A computational survey of band gap and volume per atom in crystals of space group P31m

I calculated the band gap and volume per atom of 14 crystals of space group P31m with LDA in CP2K 2026.2 and list the results in the table below.

```
crystal        band gap (eV)  volume per atom (Å³)
Al2GaB3N6              3.996                  8.12
Si5SnC6                2.349                 10.82
Al3Ga2InN6             2.287                 11.30
Zn5CdTe6               1.215                 28.28
ZnCd5S6                1.038                 23.36
ScAl2Ga3As6            0.836                 23.13
Al4Te2SeS              0.736                 26.05
Si2GeSn                0.297                 23.07
AlGa5Sb6               0.155                 27.86
Al2Ga3InP3N3           0.000                 15.53
Al2Ga3InSb3N3          0.000                 19.20
Al6AsP2N3              0.000                 14.88
Al6As3PN2              0.000                 17.05
In6As5N                0.000                 25.04
```

The band gap does not follow the volume per atom in any clear way here. I find the largest volume per atom for Zn5CdTe6 and the smallest for Al2GaB3N6, at 28.28 Å³ and 8.12 Å³ respectively. I find a mean volume per atom of 15.87 Å³ for the 7 crystals that contain nitrogen, and of 23.22 Å³ for all others.